## Computed values of lattice parameter c and formation energy, crystals of space group I4mm that contain antimony

Here you find 6 crystals of space group I4mm that contain antimony, each with its lattice parameter c and formation energy. These numbers come from PBE+D3(BJ) calculations run in VASP 6.6.1.

| crystal | c (Å) | formation energy (eV/atom) |
|---|---|---|
| HgPtSb3 | 16.05 | 0.099 |
| Bi3SbBr4O4 | 16.29 | -1.291 |
| BiSb3Br4O4 | 16.39 | -1.227 |
| LiPtSb3 | 16.43 | -0.197 |
| CdPtSb3 | 16.48 | 0.037 |
| ZnPtSb3 | 16.51 | 0.018 |

The largest lattice parameter c in the table belongs to ZnPtSb3, with 16.51 Å, and the smallest to HgPtSb3, with 16.05 Å. If you sort the crystals by lattice parameter c, the formation energy does not rise or fall in any clear pattern. The lattice parameter c decreases step by step through the series ZnPtSb3 16.51 Å, CdPtSb3 16.48 Å, HgPtSb3 16.05 Å.